Tabulated surface energy and mean nearest-neighbour distance of films that contain antimony

The table below lists the surface energy and mean nearest-neighbour distance of 19 films that contain antimony, as calculated with PET-OMAD-S in UPET.

```
crystal          crystal structure    film  surface energy (J/m²)  mean nearest-neighbour distance (Å)
CsSbF6(11-20)                  R-3  12.2 Å                   0.07                               2.0577
GaBSbAs(11-20)                 R3m   5.7 Å                   0.77                               2.1840
BSb(110)               zinc blende   7.4 Å                   1.29                               2.2140
IrSbS(100)                  Pmn2_1   3.8 Å                   0.99                               2.3691
Ga2SbP(11-20)                  R3m   8.1 Å                   0.53                               2.4156
PdSbS(001)                   P2_13   6.3 Å                   0.56                               2.4322
GaInSbP(11-20)                P3m1   8.4 Å                   0.28                               2.4895
ZnSb(010)                     Pbca   3.8 Å                   0.40                               2.5364
In2SbP(11-20)                 P3m1   8.7 Å                   0.39                               2.5982
GaSb(10-10)               wurtzite  11.2 Å                   0.45                               2.6170
AlGa2Sb3(100)                 Imm2   6.5 Å                   0.55                               2.6425
Al2GaSb3(11-20)               P3m1   6.6 Å                   0.59                               2.6484
AlSb(110)              zinc blende  13.2 Å                   0.61                               2.6528
Al3Ga2Sb5(100)                  C2  19.4 Å                   0.82                               2.6554
AuSbTe2(11-20)                 R3m   8.3 Å                   0.46                               2.7237
In2AuSb3(010)                 Imm2   7.0 Å                   0.39                               2.7469
LiSbTe2(10-10)               P-3m1   3.7 Å                   0.41                               2.8518
BiSb(11-20)                    R3m   8.9 Å                   0.37                               2.9773
Na3Sb(110)                   Fm-3m   8.0 Å                   0.42                               3.1006
```

At 3.1006 Å, the mean nearest-neighbour distance of Na3Sb(110) is the largest in this set. That of CsSbF6(11-20), at 2.0577 Å, is the smallest. The values of mean nearest-neighbour distance do not follow those of surface energy in any recognizable pattern here.